Point defects in crystals that contain arsenic: maximum shift of a host atom and defect formation energy

For 12 point defects in crystals that contain arsenic we calculated the maximum shift of a host atom and defect formation energy with MACE-MPA-0 in MACE 0.3.16, and the table collects those values.

| crystal | crystal structure | defect | max. shift of a host atom (Å) | defect formation energy (eV) |
|---|---|---|---|---|
| Ti2AlPt2As | Pmn2_1 | Al-on-Ti antisite (next to 2 Al, 3 As, 6 Pt and 4 Ti), cell of 24 atoms | 0.1 | 1.62 |
| Ga2InAs3 | Cm | Ga-on-In antisite, +0.8% biaxial strain in the (10-10) plane, cell of 24 atoms | 0.1 | -0.33 |
| GaIn4As2P3 | R3m | In-on-P antisite (site 1 of 3), cell of 30 atoms | 0.2 | 1.05 |
| Ga4SbAs3 | P-43m | As vacancy, cell of 31 atoms | 0.6 | 2.22 |
| AlInAsP | Pmm2 | P-on-As antisite, cell of 32 atoms | 0.1 | -0.16 |
| Ga6AsP5 | P3m1 | As-on-P antisite (site 2 of 5), cell of 36 atoms | 0.1 | 0.13 |
| AlGaSbAs | Pm | Sb vacancy (site 2 of 2), cell of 31 atoms | 0.9 | 2.07 |
| CdPbAs2 | I-42d | As-on-Cd antisite, cell of 32 atoms | 0.2 | 0.67 |
| Al3Ga3AsP5 | Cm | P vacancy (site 2 of 5), cell of 23 atoms | 0.4 | 2.89 |
| Ga2AsP | R3m | P-on-As antisite, cell of 28 atoms | 0.1 | -0.20 |
| Ga5Sb2As3 | Cm | Ga-on-Sb antisite (site 2 of 2), cell of 30 atoms | 0.2 | 0.66 |
| CaMgZn4As4 | P2/m | As interstitial, cell of 31 atoms | 0.6 | 1.69 |

- For defect formation energy, the two ends are the P vacancy in Al3Ga3AsP5 at 2.89 eV and the Ga-on-In antisite in Ga2InAs3 at -0.33 eV.
- Now compare maximum shift of a host atom with defect formation energy: crystals with a larger maximum shift of a host atom mostly have a higher defect formation energy too.
- If you compare the Ga-on-Sb antisite in Ga5Sb2As3 with the Al-on-Ti antisite in Ti2AlPt2As, it goes against the trend. The Ga-on-Sb antisite in Ga5Sb2As3 has the larger maximum shift of a host atom (0.2 Å against 0.1 Å), and still its defect formation energy (0.66 eV) is lower than that of the Al-on-Ti antisite in Ti2AlPt2As (1.62 eV).
- Take the 3 crystals that contain indium. Their mean defect formation energy is 0.19 eV. For the remaining crystals it's 1.31 eV.

These are neutral defects. Their energies are given for exchanging atoms with the pure elements.